## Status of the change in volume per atom, distance to the site's neighbours and substitution energy calculations for point defects in crystals that contain iridium

So far I have finished 10 point defects in crystals that contain iridium. The table shows their change in volume per atom, distance to the site's neighbours and substitution energy, all calculated with PET-MAD-S 1.6 in UPET.

\begin{tabular}{lrrrrr}
\hline
crystal & crystal structure & defect & change in volume (\%) & mean distance to neighbours (Å) & substitution energy (eV) \\
\hline
VIr3 & Cu3Au type & Nb-doped, cell of 32 atoms & 0.9 & 2.74 & -0.54 \\
Ir5Sn7 & I4mm & Sb-doped, cell of 36 atoms & 0.1 & 3.01 & 0.11 \\
Ti2PtIrSi4 & Pm & Hf-doped, cell of 32 atoms & 1.0 & 2.66 & 0.27 \\
Y5Ir3 & P4/ncc & La-doped, cell of 32 atoms & 0.6 & 3.16 & 0.38 \\
YIr2 & cubic Laves & Hf-doped, cell of 24 atoms & -0.9 & 3.11 & 0.53 \\
Cs2LiIrC6N6 & Fm-3m & K-doped, cell of 32 atoms & -0.7 & 3.83 & 0.59 \\
RhIr3O8 & Cmmm & Bi-doped, cell of 24 atoms & 4.5 & 2.12 & 0.68 \\
LaIn5Ir & P4/mmm & Ag-doped, cell of 28 atoms & 1.3 & 2.86 & 1.27 \\
Ti6Al16Ir7 & Fm-3m & Sn-doped, cell of 29 atoms & 1.8 & 2.74 & 1.57 \\
Al5Rh4Ir & P4/m & Sn-doped, cell of 30 atoms & 1.8 & 2.64 & 2.15 \\
\hline
\end{tabular}

Broadly, a crystal with a larger change in volume per atom has a smaller distance to the site's neighbours in these results. I note an exception in Ag-doped LaIn5Ir compared with Nb-doped VIr3: its change in volume per atom is larger (1.3 % versus 0.9 %), while its distance to the site's neighbours is larger (2.86 Å versus 2.74 Å). Of the crystals in the table, K-doped Cs2LiIrC6N6 has the largest distance to the site's neighbours (3.83 Å) and Bi-doped RhIr3O8 the smallest distance to the site's neighbours (2.12 Å). Each defect here is neutral, and its energy assumes that atoms are exchanged with the pure elements.